### Density, band gap and formation energy of crystals of space group Pmm2 that contain oxygen

For 18 crystals of space group Pmm2 that contain oxygen I calculated the density, band gap and formation energy with r2SCAN, running the calculations in VASP. The table lists the results. Note on the mean atomic mass: it is derived from the formula, not from the calculations. Some of the crystals in this data set exist only on paper, and calculations like these do not show which of them can be made.

| crystal | density (g/cm³) | mean atomic mass (u) | band gap (eV) | formation energy (eV/atom) |
|---|---|---|---|---|
| CsRb3Na2O6 | 3.6 | 44.27 | 1.188 | -1.1066 |
| TiWO5 | 5.6 | 44.53 | 0.474 | -2.6282 |
| K2Sc2TeSO2 | 2.9 | 44.97 | 0.000 | -2.0799 |
| ZrSnO4 | 6.0 | 45.66 | 2.788 | -2.7986 |
| ZrTiSn2O6 | 5.7 | 47.25 | 1.805 | -2.5645 |
| K2NbBiO6 | 5.7 | 47.61 | 0.000 | -2.0247 |
| K2Ga2TeSO2 | 3.7 | 51.16 | 0.000 | -1.2302 |
| W3MoO12 | 6.2 | 52.47 | 0.667 | -2.2471 |
| BaTi2PbO6 | 6.9 | 53.63 | 2.429 | -2.9981 |
| Sr2ZrHfO6 | 6.4 | 54.09 | 4.077 | -3.6568 |
| BaSrHfTiO6 | 6.8 | 54.73 | 2.961 | -3.5978 |
| BaZr2PbO6 | 7.0 | 62.30 | 3.886 | -3.2004 |
| Ba2TiPbO6 | 7.2 | 62.57 | 0.620 | -2.6766 |
| ZrTi2Pb3O9 | 7.8 | 63.50 | 2.463 | -2.6343 |
| BaHf2SnO6 | 8.2 | 70.90 | 3.619 | -3.2461 |
| BaHf2PbO6 | 9.2 | 79.75 | 4.062 | -3.2851 |
| TlW2BiO6 | 11.0 | 87.70 | 0.000 | -1.5319 |
| HfPbBi2O6 | 8.7 | 89.96 | 1.235 | -1.8484 |

- I see a tendency for crystals with a higher mean atomic mass to have a higher density too, with some exceptions.
- Against this tendency, the density of K2Ga2TeSO2 (3.7 g/cm³) is lower than that of ZrSnO4 (6.0 g/cm³), although K2Ga2TeSO2 has a higher mean atomic mass (51.16 u against 45.66 u).
- The larger volume per atom of K2Ga2TeSO2 explains why it is less dense than ZrSnO4 despite its heavier atoms. It is 23.05 Å³, while that of ZrSnO4 is 12.55 Å³. Because density is mean atomic mass divided by volume per atom, this is the whole reason.
- The 3 crystals that contain potassium have a mean density of 4.1 g/cm³, the others one of 7.1 g/cm³.
- The density is highest for TlW2BiO6, at 11.0 g/cm³, and lowest for K2Sc2TeSO2, at 2.9 g/cm³.
- In the series BaTi2PbO6 6.9 g/cm³, BaZr2PbO6 7.0 g/cm³, BaHf2PbO6 9.2 g/cm³, only one element changes, moving down a group of the periodic table, and the density rises at every step.